This table collects calculated Debye temperature and Young's modulus for 12 crystals of space group Pmm2. The calculations were carried out in the unnamed plane-wave code with r2SCAN.

| crystal | elastic Debye temperature (K) | Young's modulus (GPa) |
|---|---|---|
| AlGa3Bi3As | 221.9 | 71.2 |
| In6Sb3AsP2 | 232.4 | 66.4 |
| AlTlAsP | 280.8 | 87.7 |
| AgPtW2 | 294.7 | 233.0 |
| Al3In3Sb2AsP3 | 311.5 | 87.7 |
| Ga6Sb3AsP2 | 323.4 | 103.7 |
| PtIrW2 | 406.7 | 484.2 |
| Ca2TiSnO6 | 498.2 | 144.4 |
| Si7Sn | 527.4 | 146.7 |
| TiAl3 | 596.1 | 171.4 |
| VWC2 | 653.5 | 492.0 |
| Si7C | 715.9 | 191.5 |

Crystals whose Debye temperature is higher mostly turn out to have a higher Young's modulus as well. Ca2TiSnO6 goes against this. Its Debye temperature is higher than that of AgPtW2 (498.2 K against 294.7 K), yet its Young's modulus is lower (144.4 GPa against 233.0 GPa). Another case that does not fit is TiAl3 against PtIrW2. Although TiAl3 has the higher Debye temperature, at 596.1 K rather than 406.7 K, its Young's modulus of 171.4 GPa is lower than the 484.2 GPa calculated for PtIrW2. The Young's modulus ranges from 66.4 GPa for In6Sb3AsP2 up to 492.0 GPa for VWC2. For the 3 crystals that contain tungsten, the average Young's modulus comes to 403.1 GPa, against 119.0 GPa for the remaining crystals.